The values of maximum shift of a host atom, maximum atomic spin moment, outward shift of the neighbours and density of states near the Fermi level below were calculated, not measured. They cover 6 point defects in crystals that contain oxygen and were obtained with PBE in the unnamed code.

| crystal | crystal structure | defect | max. shift of a host atom (Å) | max. spin moment of an atom (μB) | mean outward shift of neighbours (Å) | DOS within 0.4 eV of the Fermi level (states/eV per atom) |
|---|---|---|---|---|---|---|
| NiAgO2 | R-3m | O vacancy, cell of 27 atoms | 0.25 | 0.83 | -0.109 | 0.42 |
| Fe2TeO6 | P4_2/mnm | O vacancy (site 1 of 2), cell of 35 atoms | 0.24 | 3.42 | 0.081 | 0.49 |
| VIr2RuO8 | Cmm2 | O vacancy (site 3 of 4), cell of 23 atoms | 0.23 | 0.63 | -0.147 | 0.59 |
| CoO | R-3m | O vacancy, cell of 27 atoms | 0.19 | 2.34 | -0.174 | 1.02 |
| MnNi6O8 | Fm-3m | O vacancy (6-fold site), cell of 29 atoms | 0.11 | 2.43 | -0.081 | 0.53 |
| TiIr2RuO8 | Pmmm | Ru-on-Ir antisite (site 2 of 2), cell of 24 atoms | 0.02 | 0.22 | -0.006 | 0.51 |

Crystals with a larger outward shift of the neighbours mostly have a lower density of states near the Fermi level. One exception involves the Ru-on-Ir antisite in TiIr2RuO8 and the O vacancy in NiAgO2. Of the two, the Ru-on-Ir antisite in TiIr2RuO8 has the larger outward shift of the neighbours, -0.006 Å to -0.109 Å. Its density of states near the Fermi level, at 0.51 states/eV per atom, is higher than the 0.42 states/eV per atom of the O vacancy in NiAgO2.